The table lists the outward shift of the neighbours and maximum shift of a host atom of 6 silicon vacancies. All values were calculated with MEAM in LAMMPS.

```
crystal  crystal structure                                                                                defect  mean outward shift of neighbours (Å)  max. shift of a host atom (Å)
Si4C                   R3m                                            Si vacancy (site 1 of 8), cell of 29 atoms                                -0.281                           0.77
Si3C                  P3m1  Si vacancy (site 5 of 6), −0.5% biaxial strain in the (0001) plane, cell of 31 atoms                                -0.188                           0.36
Si5C                  C2/m                                            Si vacancy (site 3 of 5), cell of 23 atoms                                 0.209                           0.22
SiC                   Imm2                   Si vacancy, −3% biaxial strain in the (110) plane, cell of 31 atoms                                -0.085                           0.11
Si13C3                  Pm                                           Si vacancy (site 4 of 13), cell of 31 atoms                                 0.014                           0.09
Si7C                 P-4m2                                            Si vacancy (site 3 of 4), cell of 31 atoms                                 0.037                           0.04
```

The outward shift of the neighbours ranges from -0.281 Å for the Si vacancy in Si4C to 0.209 Å for the Si vacancy in Si5C. Crystals with a larger outward shift of the neighbours mostly have a smaller maximum shift of a host atom. The tendency does not hold for the Si vacancy in Si5C and the Si vacancy in Si13C3. The outward shift of the neighbours of the Si vacancy in Si5C is larger (0.209 Å, against 0.014 Å for the Si vacancy in Si13C3). Its maximum shift of a host atom is larger (0.22 Å, against 0.09 Å).